In the table below are the densities of states near the Fermi level of 9 crystals of three elements. These values were not taken from elsewhere but calculated by us with optB86b-vdW in VASP 6.6.1. The geometries entering these calculations come from an earlier relaxation with PBEsol. Unlike the other columns, the mean atomic mass was not calculated but taken from the formula of each crystal.

```
crystal            mean atomic mass (u)  DOS within 0.2 eV of the Fermi level (states/eV per atom)
TiAlN2 (P4/nmm)                   25.72                                                      0.198
Ti5C2N3 (I4/mmm)                  30.54                                                      0.340
SiGe2C (Pmn2_1)                   46.34                                                      0.241
TiSiGe (Fdd2)                     49.53                                                      0.363
TaNb4N5 (I4/mmm)                  62.26                                                      0.475
TaSbS5 (I4mm)                     66.14                                                      0.436
NiPdGe2 (Pmn2_1)                  77.59                                                      0.263
AgAuO2 (Cmcm)                     84.21                                                      0.144
Pt2Si2Ge (I4/mmm)                103.79                                                      0.257
```

Among these crystals, TaNb4N5 has the highest density of states near the Fermi level, at 0.475 states/eV per atom, while AgAuO2 has the lowest, at 0.144 states/eV per atom. As far as this table shows, the density of states near the Fermi level and the mean atomic mass vary independently of each other.